The table below lists the distance to the site's neighbours and change in volume per atom of 14 point defects in crystals that contain aluminium, calculated with CHGNet 0.3.0 in the chgnet package.

| crystal | crystal structure | defect | mean distance to neighbours (Å) | change in volume (%) |
|---|---|---|---|---|
| Al2O3 | R-3c | Mo-doped, cell of 40 atoms | 2.124 | 3.161 |
| AlNi | CsCl type | 6.25% Hf | 2.607 | 2.244 |
| AlGaInP3 | C222_1 | Sn-doped, cell of 24 atoms | 2.561 | 1.839 |
| AlIn3As4 | P-43m | Te-doped, cell of 32 atoms | 2.925 | 1.815 |
| LaAl3Pd2 | P6/mmm | 5.56% In | 2.886 | 1.211 |
| AlBN2 | C222 | C-doped, +3% biaxial strain in the (110) plane, cell of 32 atoms | 1.660 | 0.696 |
| AlGa4As5 | Imm2 | Ge-doped, cell of 30 atoms | 2.512 | 0.687 |
| Al3Ga2InSb6 | P3m1 | Hg-doped, cell of 36 atoms | 2.828 | 0.521 |
| AlCuO2 | P6_3/mmc | Co-doped, cell of 32 atoms | 1.953 | 0.337 |
| Ga3AlAs4 | Amm2 | 16.7% Ge | 2.508 | 0.324 |
| AlIn6As7 | Cm | Cd-doped, cell of 28 atoms | 2.678 | −0.025 |
| AlCo | CsCl type | 25% Zn | 2.472 | −0.026 |
| InAlSb2 | P3m1 | 11.1% Zn | 2.694 | −1.430 |
| Al2CdSe4 | I4_1/amd | Zn-doped, cell of 28 atoms | 2.517 | −1.689 |

Of all entries, Mo-doped Al2O3 has the largest change in volume per atom at 3.161 %, while Zn-doped Al2CdSe4 has the smallest at −1.689 %. No clear relation between distance to the site's neighbours and change in volume per atom shows up in this table.